A survey of minimum direct gap, electron affinity, energy above the bulk and ionisation energy in sheets that contain iodine

Below, 10 sheets that contain iodine are compared by their minimum direct gap, electron affinity, energy above the bulk and ionisation energy, each calculated with r2SCAN+D3(BJ) as implemented in GPAW.

```
crystal	form	minimum direct gap (eV)	electron affinity (eV)	energy above the bulk (J/m²)	ionisation energy (eV)
ZrIN	2 layers	1.74	4.41	0.25	6.1
HgI2	5 layers	1.67	4.62	0.20	6.3
Cd2I3Cl	3 layers	2.48	4.15	0.18	6.6
BiSbS2I2	2 layers	1.96	3.94	0.39	5.9
BiI3	2 layers	2.85	3.86	0.18	6.7
CuI	2 layers	2.35	2.48	0.30	4.8
YSbI6	2 layers	2.93	3.51	0.18	6.4
ZnI2	3 layers	3.07	3.20	0.20	6.3
LiAuI4	2 layers	0.94	5.52	0.26	6.4
BiSbI6	3 layers	2.31	3.98	0.18	6.3
```

Broadly, crystals with a higher energy above the bulk tend to have a lower ionisation energy. Still, there are departures from the trend, such as LiAuI4 and HgI2. Here LiAuI4 has the higher energy above the bulk, at 0.26 J/m² against 0.20 J/m², while its ionisation energy is higher, at 6.4 eV against 6.3 eV.